**Volume per atom, formation energy and net spin moment per atom in crystals that contain oxygen**

None of the numbers in this table were measured. They are the volume per atom, formation energy and net spin moment per atom of 7 crystals that contain oxygen, computed with PBE+U in VASP. Only the mean atomic mass does not come from the calculations, since it is determined by the formula.

| crystal | volume per atom (Å³) | formation energy (eV/atom) | net moment per atom (μB) | mean atomic mass (u) |
|---|---|---|---|---|
| Rb4Fe2O5 (C2/c) | 21.0 | -1.68 | 0.000 | 49 |
| K2V2OF10 (P2/c) | 16.7 | -2.96 | 0.000 | 26 |
| Sr4VFe8O17 (C2) | 13.0 | -2.15 | 0.567 | 37 |
| Na2CrGeO5 (P2_12_12) | 12.9 | -2.06 | 0.222 | 28 |
| MgNb2Cr2O9 (Cmc2_1) | 12.3 | -2.71 | 0.429 | 33 |
| V4Sb2O11 (C2/m) | 12.2 | -2.20 | 0.235 | 37 |
| Cr4Ru2O11 (C2/m) | 11.0 | -1.53 | 0.569 | 34 |

The crystals Sr4VFe8O17 and Na2CrGeO5 have nearly the same volume per atom, 13.0 Å³ and 12.9 Å³, yet their net spin moment per atom differs clearly: 0.567 μB against 0.222 μB. On the whole, the volume per atom and the net spin moment per atom move in opposite directions: where the volume per atom is larger, the net spin moment per atom is usually smaller. The tendency does not hold everywhere. Compared with V4Sb2O11, Sr4VFe8O17 has a larger volume per atom (13.0 Å³ against 12.2 Å³) but a larger net spin moment per atom (0.567 μB against 0.235 μB). If we separate the 3 crystals that contain chromium from the rest, the mean net spin moment per atom comes to 0.407 μB for that group and 0.200 μB for the others.